The table below lists the formation energy and density of 10 crystals that contain tellurium, as I calculated them with rev-vdW-DF2 in VASP.

```
crystal,structure,formation energy (eV/atom),density (g/cm³)
TiSnTe4,P3m1,-0.3594,6.3
Sb2Te2Se,P-1,-0.1716,6.2
ReMo3Te2SeS5,Pm,-0.6208,6.7
AlBiSb2Te5,P3m1,-0.1375,6.6
Bi2TeO2,R3m,-0.7530,8.9
Ga3SbTe6,R3m,-0.1529,6.5
AuPb2SbTe5,P3m1,-0.1519,8.2
NbTe2,P6_3/mmc,-0.4322,7.2
Na2TeO3,Pma2,-1.5741,3.9
Ge2TeSe,Pmc2_1,-0.1384,5.6
```

In this table the highest density belongs to Bi2TeO2, with 8.9 g/cm³, and the lowest density to Na2TeO3, with 3.9 g/cm³. The density and the formation energy do not appear to be related in any clear way here.